We calculated the elastic constant C13 and Young's modulus of 16 crystals of space group P-3m1. The calculations used SevenNet-0 and were run in SevenNet.

```
crystal    C13 (GPa)  Young's modulus (GPa)
Nb4BTe2C        99.6                    140
MgMn2F6         87.5                     59
Ag3Br2F         43.4                     17
AlCoRh2         59.4                     73
Mn3Co2Ni        95.2                     86
TiTaNbC3       212.6                    341
Sc3C2I          45.1                    144
TaAl4C4         91.6                    227
KIn2AgSe2       31.7                     26
Li5Al4          14.1                     42
LuYO3          108.2                    111
WMoN2          216.9                    348
LaScAl2O6      145.3                    168
Hf2NbCN2       253.8                    261
Fe8CoNi3       164.0                    187
YTiAl2O6       147.9                    200
```

At the top of the range in elastic constant C13 is Hf2NbCN2, with 253.8 GPa. At the bottom is Li5Al4, with 14.1 GPa. In general, a higher elastic constant C13 goes with a higher Young's modulus.

Mn3Co2Ni and Sc3C2I go against this. Mn3Co2Ni has a higher elastic constant C13 (95.2 GPa against 45.1 GPa), yet its Young's modulus is lower (86 GPa against 144 GPa). The mean elastic constant C13 is 188.7 GPa for the 3 crystals that contain niobium, and 96.2 GPa for the others.